I calculated the formation energies of 10 crystals of space group Pmm2 that contain silicon with PBEsol, using ABINIT, and the values are collected below. I list the mean atomic mass for reference. It comes from the formula, not from the calculations.

<table>
<tr><th>crystal</th><th>mean atomic mass (u)</th><th>formation energy (eV/atom)</th></tr>
<tr><td>Li2CdSiO4</td><td>27.30</td><td>-1.9734</td></tr>
<tr><td>TiVMo2Si4</td><td>50.38</td><td>-0.3874</td></tr>
<tr><td>TaSiSnC</td><td>84.94</td><td>0.5270</td></tr>
<tr><td>SnGeSiC</td><td>57.86</td><td>0.4122</td></tr>
<tr><td>Ti2W2Si3Ge</td><td>77.54</td><td>-0.3294</td></tr>
<tr><td>NaLiCdSiO4</td><td>29.30</td><td>-1.8081</td></tr>
<tr><td>Na2CdSiO4</td><td>31.31</td><td>-1.6541</td></tr>
<tr><td>Ti3WSi4</td><td>54.97</td><td>-0.4654</td></tr>
<tr><td>TiNb2VSi4</td><td>49.62</td><td>-0.4377</td></tr>
<tr><td>TiNbVMoSi4</td><td>50.00</td><td>-0.3999</td></tr>
</table>

The highest formation energy I found is that of TaSiSnC (0.5270 eV/atom). The lowest formation energy is that of Li2CdSiO4 (-1.9734 eV/atom). Crystals with a higher formation energy mostly have a higher mean atomic mass as well. Compared with Ti3WSi4, TiNbVMoSi4 has a higher formation energy (-0.3999 eV/atom against -0.4654 eV/atom) and still a mean atomic mass that is lower (50.00 u against 54.97 u).